# Table: volume per atom and elastic constant C44 for crystals of two elements

The table below lists the volume per atom and elastic constant C44 of 13 crystals of two elements, which I calculated with PET-OMat-S in UPET 0.3.1.

| crystal | structure | volume per atom (Å³) | C44 (GPa) |
|---|---|---|---|
| Al2O3 | R-3c | 8.753 | 135.27 |
| Fe4Ni | I4/m | 11.570 | 104.08 |
| Mn3Ge | Cu3Au type | 12.220 | 119.28 |
| ZnCo | NiAs type | 12.252 | 48.89 |
| V3Cu2 | I4/mmm | 12.894 | 48.07 |
| GaRu3 | Fm-3m | 14.191 | 106.61 |
| CuAg | CsCl type | 14.809 | 63.17 |
| MnPd3 | Cu3Au type | 15.059 | 80.60 |
| AlMo3 | Pm-3n | 15.254 | 95.42 |
| Al7Ag | P-6m2 | 16.598 | 3.46 |
| Cd7Ge | P4/mmm | 22.628 | 0.74 |
| Mg2Pb | antifluorite | 27.515 | 21.79 |
| Na3Bi | Fm-3m | 28.669 | 19.10 |

Of the crystals in the table, Al2O3 has the highest elastic constant C44 (135.27 GPa) and Cd7Ge the lowest (0.74 GPa). As a rough rule, the larger the volume per atom, the lower the elastic constant C44, with some exceptions. Not every pair fits. For AlMo3 and V3Cu2 the volume per atom is 15.254 Å³ and 12.894 Å³, the elastic constant C44 95.42 GPa and 48.07 GPa, so AlMo3 has the higher elastic constant C44 in spite of its larger volume per atom. Another exception I want to point out is GaRu3 against ZnCo: GaRu3 has the larger volume per atom (14.191 Å³ versus 12.252 Å³), but its elastic constant C44 of 106.61 GPa is higher than the 48.89 GPa of ZnCo.